**Computed minimum direct gaps for crystals of space group Cm that contain sulfur**

Calculations with LDA, performed in SIESTA, provide the minimum direct gaps of the 12 crystals of space group Cm that contain sulfur shown below. Structural relaxation preceded the calculations and was carried out with PBE+D3(BJ). The mean atomic mass is not a calculated result but follows directly from the chemical formula.

```
crystal     minimum direct gap (eV)  mean atomic mass (u)
WTeS                           1.36                   114
W3MoSe5S3                      1.30                    95
In4Se3S                        0.23                    91
In6TeSe2S3                     0.21                    89
Mo3TeSe4S                      1.18                    85
WMoSe2S2                       1.33                    84
ZrHfSe2S2                      0.37                    82
ZrSnSe3S                       0.52                    80
Ga6TeSe2S3                     0.82                    67
Ga3Se2S                        0.85                    67
As4Se3S3                       0.81                    63
Al6TeSe2S3                     1.35                    45
```

The mean atomic mass and the minimum direct gap of these crystals show no evident connection. In the series Al6TeSe2S3 1.35 eV, Ga6TeSe2S3 0.82 eV, In6TeSe2S3 0.21 eV, where one element is replaced by the next one down in the same group, the minimum direct gap falls at each step.